Values of minimum direct gaps for 8 crystals that contain indium are given below. They were calculated with GPAW 26.7.0 at the HSE06@PBE level. Relaxation of the structures was done earlier with PBEsol, not with the method used here. Mean atomic mass comes from the chemical formula, not from the calculations.

| crystal | structure | mean atomic mass (u) | minimum direct gap (eV) |
|---|---|---|---|
| KInTe2 | I4/mcm | 102.3 | 1.904 |
| CsInS2 | I-42d | 78.0 | 2.891 |
| Al5Ga2InSb2As6 | Pm | 67.6 | 1.300 |
| In2CdS4 | spinel | 67.2 | 2.351 |
| ZnInPS | R3m | 60.8 | 1.554 |
| Al2InAs2P | P3m1 | 58.3 | 1.704 |
| Al3In3As2P4 | Cm | 58.3 | 2.183 |
| In2Ge2O7 | C2/m | 44.3 | 3.761 |

The minimum direct gap ranges from 1.300 eV for Al5Ga2InSb2As6 to 3.761 eV for In2Ge2O7. We find no clear trend of the minimum direct gap with the mean atomic mass in this set. Al5Ga2InSb2As6 and In2CdS4 are close in mean atomic mass (67.6 u, 67.2 u) but not in minimum direct gap (1.300 eV, 2.351 eV). Of the crystals listed, 3 contain aluminium. Their mean minimum direct gap is 1.729 eV, against 2.492 eV for the others.